# The effective electron mass, formation energy and density of crystals of space group P4mm

Using VASP and PBEsol, we obtained the effective electron mass, formation energy and density of 11 crystals of space group P4mm, listed in the table that follows.

| crystal | electron mass (mₑ) | formation energy (eV/atom) | density (g/cm³) |
|---|---|---|---|
| K2Mg2SbP | 0.2 | -0.60 | 2.77 |
| Rb2Mg2SbP | 0.2 | -0.58 | 3.47 |
| MgZrO3 | 0.4 | -2.87 | 3.91 |
| TaNb2SbO10 | 0.4 | -2.28 | 4.12 |
| Mg2Ag2CS | 0.1 | 0.13 | 4.90 |
| Sr2ZrTiO6 | 0.6 | -3.32 | 5.20 |
| K3TaNb2O9 | 0.4 | -2.68 | 5.45 |
| Cs3TaNb2O9 | 0.5 | -2.59 | 5.69 |
| KLaHfSnO6 | 0.4 | -2.83 | 7.03 |
| CaTiPb2O6 | 0.4 | -2.07 | 7.10 |
| ZrTi2Pb3O9 | 0.8 | -2.46 | 8.04 |

Crystals with a larger effective electron mass mostly show a lower formation energy, although not every pair need follow this. ZrTi2Pb3O9 and MgZrO3 run against this pattern. ZrTi2Pb3O9 has the larger effective electron mass (0.8 mₑ vs. 0.4 mₑ), and still its formation energy, -2.46 eV/atom, is higher than the -2.87 eV/atom found for MgZrO3. The mean formation energy is -2.64 eV/atom among the 8 entries that contain oxygen and -0.35 eV/atom among those that do not.